A table of mean nearest-neighbour distance, Debye temperature and minimum optical phonon frequency for crystals of space group P6/mmm

Here we compare 10 crystals of space group P6/mmm by their mean nearest-neighbour distance, Debye temperature and minimum optical phonon frequency. Every value comes from a PBEsol calculation in VASP.

\begin{tabular}{lrrr}
\hline
crystal & mean nearest-neighbour distance (Å) & elastic Debye temperature (K) & min. optical phonon at Γ (cm⁻¹) \\
\hline
WO3 & 1.9055 & 571 & -267 \\
CdCu5 & 2.4846 & 324 & -49 \\
Na2Tl & 3.1704 & 131 & -38 \\
NaHg2 & 3.0006 & 134 & 28 \\
CaHg2 & 3.0011 & 165 & 43 \\
In2Ni3Sb & 2.6003 & 306 & 61 \\
NbAl2 & 2.6466 & 465 & 107 \\
ZrAl2 & 2.6913 & 502 & 142 \\
ThAl2 & 2.7813 & 347 & 150 \\
MoB2 & 1.9610 & 766 & 295 \\
\hline
\end{tabular}

MoB2 has the highest Debye temperature in the table, 766 K, while Na2Tl has the lowest, 131 K. Crystals with a larger mean nearest-neighbour distance mostly have a lower Debye temperature. Compare ZrAl2 with CdCu5. The mean nearest-neighbour distance is larger for ZrAl2, 2.6913 Å against 2.4846 Å, and still the Debye temperature of ZrAl2 is higher: 502 K against 324 K. A minus sign in front of a phonon frequency marks it as imaginary. Whenever such a value appears, the structure is not stable in the form given here.